In the table, calculated values of the volume per atom, density and band gap are given for 13 crystals that contain scandium. The calculations were performed with VASP at the LAK level. The column for the mean atomic mass is given by the formula and does not depend on the calculations.

```
crystal             volume per atom (Å³)  density (g/cm³)  band gap (eV)  mean atomic mass (u)
ScB12 (Fm-3m)                        7.8             2.84           0.00                    13
Sc2AlGaO6 (R3)                      10.6             4.43           5.01                    28
ScAl2InO6 (P-3m1)                   10.8             4.76           3.77                    31
YSc2N3 (I4/mmm)                     12.9             4.73           0.63                    37
ScAlInN3 (P3m1)                     11.0             5.77           2.31                    38
Y2Sc2GaN5 (I4/mmm)                  12.9             5.25           0.91                    41
La2ScAlO6 (R-3)                     12.4             5.97           5.05                    45
ScCo3C (Pm-3m)                      11.2             6.93           0.00                    47
ScInN2 (P-4m2)                      15.5             5.02           1.79                    47
Y2ScInN4 (I-4m2)                    13.8             5.93           1.43                    49
MgScS2I (I-4m2)                     27.4             3.16           2.52                    52
Y3Sc3FeSbP (Pm)                     23.5             4.79           0.00                    68
Y3Sc3FeSb2 (Amm2)                   25.3             5.12           0.00                    78
```

Of all entries, MgScS2I has the largest volume per atom and ScB12 the smallest, with 27.4 Å³ and 7.8 Å³ respectively. A tendency is observed for the volume per atom to be larger where the mean atomic mass is higher. Not every pair fits. For ScCo3C the mean atomic mass is 47 u and the volume per atom is 11.2 Å³. For YSc2N3 they are 37 u and 12.9 Å³. The volume per atom of ScCo3C is smaller, although its mean atomic mass is higher. Averaged over the 4 crystals that contain aluminium, the volume per atom is 11.2 Å³. For the remaining crystals, the average is 16.7 Å³.